Crystals of space group Fmm2 and their calculated band gaps

For this numerical experiment the band gaps of 7 crystals of space group Fmm2 were calculated with r2SCAN+D3(BJ), using GPAW, and the results are collected in the following table. The structures used here were not relaxed in the present calculations but had previously been relaxed with PBEsol. The mean atomic mass is included for comparison. It follows from the formula and is not an outcome of the calculations.

| crystal | mean atomic mass (u) | band gap (eV) |
|---|---|---|
| Cs2Ag2Br3Cl3 | 83 | 0.00 |
| Cs2Au2Br3Cl3 | 101 | 0.46 |
| Al2GaInSb2As2 | 79 | 0.62 |
| Al2Ga2Sb3As | 79 | 0.67 |
| Al2Ga2AsN3 | 39 | 0.98 |
| Li4CuAgAu2O4 | 55 | 1.53 |
| Al2Ga2AsP3 | 45 | 1.73 |

Crystals with a larger band gap tend to have a lower mean atomic mass, although the trend is not strict. One pair that departs from this trend is Cs2Au2Br3Cl3 and Cs2Ag2Br3Cl3. Although the band gap of Cs2Au2Br3Cl3 is larger (0.46 eV compared with 0.00 eV), its mean atomic mass of 101 u is higher than the 83 u found for Cs2Ag2Br3Cl3.